# Formation energy, mean nearest-neighbour distance and lattice parameter c of crystals of space group P-6 that contain germanium

The values in the table were obtained from PET-MAD-S 1.6 calculations in UPET and cover the formation energy, mean nearest-neighbour distance and lattice parameter c of 16 crystals of space group P-6 that contain germanium.

```
crystal      formation energy (eV/atom)  mean nearest-neighbour distance (Å)  c (Å)
SrTiZn6Ge3                       -0.216                                 2.60  3.984
SrHfZn6Ge3                       -0.274                                 2.58  4.031
SrZrZn6Ge3                       -0.330                                 2.58  4.061
Hf3Rh3Si2Ge                      -1.055                                 2.57  3.850
Hf3Rh3SiGe2                      -0.991                                 2.56  3.907
Pd6SiGe2                         -0.569                                 2.50  3.548
Pd6Si2Ge                         -0.644                                 2.49  3.490
Ga2Pt6Ge                         -0.463                                 2.49  3.633
GaPt6SiGe                        -0.528                                 2.48  3.615
Pt6Si2Ge                         -0.550                                 2.46  3.626
Ge3Sn3P8                          0.085                                 2.37  3.779
Ge3Sn3P5N3                        0.356                                 2.14  3.392
Ge3Sn3P6N2                        0.058                                 2.14  3.818
Ge3Sn3P2N6                        0.177                                 1.97  3.246
Ge3Sn3N8                          0.051                                 1.90  3.244
Si3Ge3N8                         -0.744                                 1.76  2.985
```

The lattice parameter c and the mean nearest-neighbour distance mostly rose together: crystals with a larger lattice parameter c generally showed a larger mean nearest-neighbour distance. Ge3Sn3P6N2 did not follow this tendency. Its lattice parameter c was larger than that of Pd6SiGe2 (3.818 Å against 3.548 Å), yet its mean nearest-neighbour distance was smaller, at 2.14 Å against 2.50 Å. For SrTiZn6Ge3 3.984 Å, SrZrZn6Ge3 4.061 Å, SrHfZn6Ge3 4.031 Å, which differed only in one element taken from further down the same group, the lattice parameter c did not rise or fall consistently.